**Computed density and lattice parameter a across crystals with the Heusler structure**

The table covers 18 crystals with the Heusler structure. Each row gives density and lattice parameter a as calculated with PBEsol, using GPAW 26.7.0.

```json
[
  {"crystal": "AlFe2Si", "density (g/cm³)": 6.4, "a (Å)": 5.573},
  {"crystal": "ZrFe2C", "density (g/cm³)": 8.2, "a (Å)": 5.592},
  {"crystal": "CrAlCo2", "density (g/cm³)": 7.2, "a (Å)": 5.650},
  {"crystal": "AlNiCu2", "density (g/cm³)": 7.5, "a (Å)": 5.721},
  {"crystal": "TiZn2Co", "density (g/cm³)": 7.7, "a (Å)": 5.894},
  {"crystal": "GaCu2Ir", "density (g/cm³)": 12.6, "a (Å)": 5.903},
  {"crystal": "InCo2Ge", "density (g/cm³)": 9.5, "a (Å)": 5.973},
  {"crystal": "Cu2PdSn", "density (g/cm³)": 10.1, "a (Å)": 6.141},
  {"crystal": "ZrFe2Sn", "density (g/cm³)": 9.1, "a (Å)": 6.161},
  {"crystal": "TiNbRu2", "density (g/cm³)": 9.6, "a (Å)": 6.188},
  {"crystal": "TiTaRu2", "density (g/cm³)": 12.1, "a (Å)": 6.192},
  {"crystal": "Ni2AuPb", "density (g/cm³)": 14.4, "a (Å)": 6.215},
  {"crystal": "ScRuGe2", "density (g/cm³)": 7.8, "a (Å)": 6.278},
  {"crystal": "Ag2PdSn", "density (g/cm³)": 10.6, "a (Å)": 6.520},
  {"crystal": "Li2InCd", "density (g/cm³)": 5.6, "a (Å)": 6.584},
  {"crystal": "Li2InSn", "density (g/cm³)": 5.4, "a (Å)": 6.734},
  {"crystal": "In2NiSn", "density (g/cm³)": 8.2, "a (Å)": 6.913},
  {"crystal": "CaLaCd2", "density (g/cm³)": 6.0, "a (Å)": 7.635}
]
```

- CaLaCd2 has the largest lattice parameter a in the table, 7.635 Å, and AlFe2Si the smallest, 5.573 Å.
- Sorting by lattice parameter a does not bring the density into any clear order in this set.
- The crystals that contain aluminium (3 of them) have a mean lattice parameter a of 5.648 Å, the others one of 6.328 Å.